This exercise uses 14 crystals of three elements. Their density, volume per atom and formation energy come from calculations with r2SCAN in VASP. Note the mean atomic mass column. It is taken from the formula, not from the calculations.

| crystal | structure | mean atomic mass (u) | density (g/cm³) | volume per atom (Å³) | formation energy (eV/atom) |
|---|---|---|---|---|---|
| LiAsH6 | R-3 | 11.0 | 2.123 | 8.593 | 0.2536 |
| TiMoN2 | P-6 | 43.0 | 6.769 | 10.539 | -1.1101 |
| SiSn3O8 | P2 | 42.7 | 6.582 | 10.769 | -2.0644 |
| Sr2CuO4 | I4/mmm | 43.3 | 5.505 | 13.046 | -2.0507 |
| In3BN4 | P3m1 | 51.4 | 6.405 | 13.328 | 0.0727 |
| Hf3VSi8 | C222 | 67.6 | 7.428 | 15.110 | -0.4284 |
| Ta2CuRu | P4/mmm | 131.6 | 14.277 | 15.309 | -0.0722 |
| Ta2NbAl9 | C2/m | 58.1 | 6.169 | 15.649 | -0.4131 |
| ScAuGe | P6_3mc | 104.9 | 9.320 | 18.682 | -0.8013 |
| TaNbAs2 | P3m1 | 105.9 | 9.414 | 18.685 | 0.1679 |
| InB4Sb5 | R3m | 76.7 | 5.857 | 21.742 | 0.3569 |
| Ga7Sb2P5 | R3m | 63.3 | 4.665 | 22.537 | -0.3615 |
| InAuSn | Amm2 | 143.5 | 9.749 | 24.441 | -0.1895 |
| Ge2SnS6 | C2 | 50.7 | 3.394 | 24.804 | -0.3427 |

As a rule, the volume per atom is larger in the crystals whose mean atomic mass is higher. The rule is not strict. Compare Ta2CuRu and Ge2SnS6. The mean atomic mass is higher for Ta2CuRu, 131.6 u against 50.7 u. Still, the volume per atom of Ta2CuRu is smaller, 15.309 Å³ against 24.804 Å³.

In3BN4 and Ge2SnS6 have nearly the same mean atomic mass, 51.4 u and 50.7 u. Their volume per atom differs clearly: 13.328 Å³ against 24.804 Å³. The volume per atom ranges from 8.593 Å³ for LiAsH6 to 24.804 Å³ for Ge2SnS6.